**Point defects in crystals that contain bismuth: calculated change in volume per atom and distance to the site's neighbours**

In the table that follows, each of 9 point defects in crystals that contain bismuth is listed with its change in volume per atom and distance to the site's neighbours, as calculated in Quantum ESPRESSO with PBE+D3(BJ).

| crystal | crystal structure | defect | change in volume (%) | mean distance to neighbours (Å) |
|---|---|---|---|---|
| BiI | C2/m | Se-doped, cell of 24 atoms | −2.454 | 2.7546 |
| Bi4Te3 | R-3m | 16.7% P | −5.151 | 2.9400 |
| BiSb3Te4Se2 | P1 | Br-doped, cell of 30 atoms | 1.425 | 3.0803 |
| Bi3Se4 | R-3m | 25% P | −4.509 | 2.9125 |
| Bi4SeS | P-3m1 | Cl-doped, cell of 36 atoms | 1.764 | 3.0059 |
| PbBi2Sb2Te7 | P3m1 | Ge-doped, cell of 36 atoms | −0.773 | 3.0633 |
| Bi2TeI | R-3m | 12.5% Br | 0.332 | 3.0286 |
| BiSbTe2Se | R3m | 25% Ge | −1.744 | 2.9820 |
| BiSb3Te6 | R3m | 16.7% P | −7.863 | 2.7233 |

The change in volume per atom ranges from −7.863 % for BiSb3Te6 with 16.7% P up to 1.764 % for Cl-doped Bi4SeS. As a rule, though not without exceptions, a larger change in volume per atom goes together with a larger distance to the site's neighbours in this table.

Se-doped BiI and Bi4Te3 with 16.7% P go against this tendency. Se-doped BiI has the larger change in volume per atom (−2.454 % against −5.151 %), yet its distance to the site's neighbours is smaller: 2.7546 Å against 2.9400 Å. Once more the tendency fails for Cl-doped Bi4SeS and Ge-doped PbBi2Sb2Te7. Of the two, Cl-doped Bi4SeS shows the larger change in volume per atom, 1.764 % against −0.773 %, but Cl-doped Bi4SeS's distance to the site's neighbours of 3.0059 Å is smaller than the value of 3.0633 Å obtained for Ge-doped PbBi2Sb2Te7.